**Sheets that contain iron: work function and maximum atomic spin moment**

Here we look at 9 sheets that contain iron. The table shows their work function and maximum atomic spin moment. We calculated these values with rVV10, using the unnamed code.

| crystal | form | work function (eV) | max. spin moment of an atom (μB) |
|---|---|---|---|
| CdFeBr4 | 2 layers | 5.59 | 3.5 |
| FeI2 | 2 layers | 5.18 | 3.4 |
| MnFeH4O4 | single layer | 2.02 | 4.2 |
| MnFeCl4 | 2 layers | 5.83 | 4.3 |
| MnFeP2Te6 | 2 layers | 4.68 | 3.0 |
| FeNiI4 | single layer | 5.29 | 3.4 |
| TiFeI6 | 2 layers | 5.32 | 3.4 |
| FeBr2 | 4 layers | 5.45 | 3.5 |
| FeClO | 3 layers | 6.56 | 3.1 |

The work function does not rise or fall in any clear way with the maximum atomic spin moment. For these crystals, the two seem unrelated. The table contains 3 crystals that contain manganese. For these, the mean work function comes to 4.18 eV. For all others it comes to 5.56 eV. Which crystal has the largest work function? The answer is FeClO, with 6.56 eV. The smallest work function is found for MnFeH4O4, with 2.02 eV.